For this report, 14 crystals that contain indium were studied. Their effective electron mass and formation energy, as calculated with PBE in VASP 6.6.1, are shown in the table. The mean atomic mass does not come from the calculations, since it is fixed by the chemical formula.

| crystal | electron mass (mₑ) | formation energy (eV/atom) | mean atomic mass (u) |
|---|---|---|---|
| Sc3AlInN5 (Cm) | 0.5 | −1.24 | 35 |
| MgAl3InCdS8 (R3m) | 0.4 | −0.96 | 42 |
| Mg2Al3InS8 (R-3m) | 0.3 | −1.08 | 36 |
| Sc5In3N8 (Pmm2) | 0.3 | −1.04 | 43 |
| Y6ScInN8 (R-3m) | 0.3 | −1.48 | 50 |
| YSc2InN4 (P4mm) | 0.3 | −1.26 | 44 |
| YGaIn2O6 (R3) | 0.3 | −2.08 | 48 |
| In3BrCl2 (P-6m2) | 0.2 | −0.78 | 83 |
| YScAlIn2N5 (Imm2) | 0.2 | −0.73 | 46 |
| Y2AlInN4 (Cm) | 0.2 | −0.94 | 47 |
| ScGaInN3 (I4mm) | 0.1 | −0.44 | 45 |
| Ga3InN4 (R3m) | 0.1 | −0.26 | 48 |
| Ga2InN3 (P6_3mc) | 0.1 | −0.21 | 49 |
| AlGaIn4AsP5 (Cm) | 0.1 | −0.30 | 65 |

Crystals with a larger effective electron mass mostly have a lower formation energy, although this is a tendency and not a strict rule. Sc3AlInN5 departs from this tendency: its effective electron mass is larger than that of YGaIn2O6 (0.5 mₑ against 0.3 mₑ), yet its formation energy is higher (−1.24 eV/atom against −2.08 eV/atom).